### Calculated minimum direct gap and formation energy of crystals that contain fluorine

Calculated values of minimum direct gap and formation energy for 8 crystals that contain fluorine follow. Method: r2SCAN. Program: GPAW.

\begin{tabular}{lrrr}
\hline
crystal & structure & minimum direct gap (eV) & formation energy (eV/atom) \\
\hline
Ca2NF & P-3m1 & 1.896 & -2.12 \\
Tl3GeF7 & P4/mbm & 3.879 & -2.32 \\
CsPbF3 & R3c & 3.963 & -2.70 \\
BaSiF6 & P2/m & 3.059 & -2.85 \\
MgZn3F8 & Immm & 4.935 & -2.88 \\
Cs2GeF6 & Fm-3m & 7.251 & -3.02 \\
Na3ScF6 & Fm-3m & 6.609 & -3.39 \\
ScTlF4 & P4/mmm & 4.939 & -3.45 \\
\hline
\end{tabular}

Of these crystals, Cs2GeF6 has the largest minimum direct gap, at 7.251 eV, and Ca2NF the smallest minimum direct gap, at 1.896 eV. Where the formation energy is higher, the minimum direct gap is mostly smaller. Cs2GeF6 is an exception: its formation energy is higher than that of ScTlF4 (−3.02 eV/atom against −3.45 eV/atom), yet its minimum direct gap is larger (7.251 eV against 4.939 eV).